GPAW calculations with PW91 give the minimum direct gaps listed here for 12 crystals that contain selenium. All geometries come from an earlier relaxation with LDA. The mean atomic mass is not a calculated result. It follows from the formula.

| crystal | mean atomic mass (u) | minimum direct gap (eV) |
|---|---|---|
| ZnCdHgSe3 (Imm2) | 103 | 0.2 |
| Cd6TeSe5 (R3) | 100 | 0.6 |
| Cd4Te3Se (P-43m) | 114 | 0.7 |
| In2Au2Se3S (C2) | 112 | 0.8 |
| Mg3Cd4HgSe8 (Pm) | 85 | 0.9 |
| FeSe2 (Pnnm) | 71 | 1.0 |
| Zn6TeSe5 (R3) | 76 | 1.3 |
| CdPbSe2 (P3m1) | 119 | 1.6 |
| MgZnSe2 (R3m) | 62 | 1.8 |
| Li2In2Se3S (C2) | 64 | 1.9 |
| Mg2SeS (R3m) | 40 | 2.9 |
| SiSe2O6 (P2_1/c) | 31 | 4.3 |

Where the mean atomic mass is higher, the minimum direct gap is usually smaller. An exception: CdPbSe2 has a higher mean atomic mass than Cd6TeSe5 (119 u against 100 u), while its minimum direct gap is larger (1.6 eV against 0.6 eV). 5 crystals here contain cadmium. Their minimum direct gap averages 0.8 eV, against 2.0 eV for the others.